### Crystals that contain oxygen: band gap and effective hole mass

Here I have collected band gap and effective hole mass for 12 crystals that contain oxygen. All values were calculated with PBEsol, using CP2K. These calculations start from structures relaxed earlier with r2SCAN.

```
crystal,band gap (eV),hole mass (mₑ)
GeSn3O8 (Pmmm),0.631,1.574
GaCuW2O8 (C2/c),0.766,2.094
K2SnPbO4 (P-6m2),0.997,8.879
LaTiNO2 (I2_12_12_1),1.229,0.858
WSnO5 (Pmc2_1),1.324,4.485
TiPbBi2O6 (Pmm2),1.384,1.064
ZrSn2Pb3O9 (Pmm2),1.520,0.713
TiSiGe2O8 (Cmmm),1.603,1.536
ZrHf2GeO8 (Cmmm),2.338,1.931
TaNb5O15 (P1),2.618,1.941
SiGeO4 (Cmmm),2.980,1.274
SnC3O8 (C2),2.988,3.378
```

There is no clear link between band gap and effective hole mass in this set. The effective hole mass is largest for K2SnPbO4, with 8.879 mₑ, and smallest for ZrSn2Pb3O9, with 0.713 mₑ.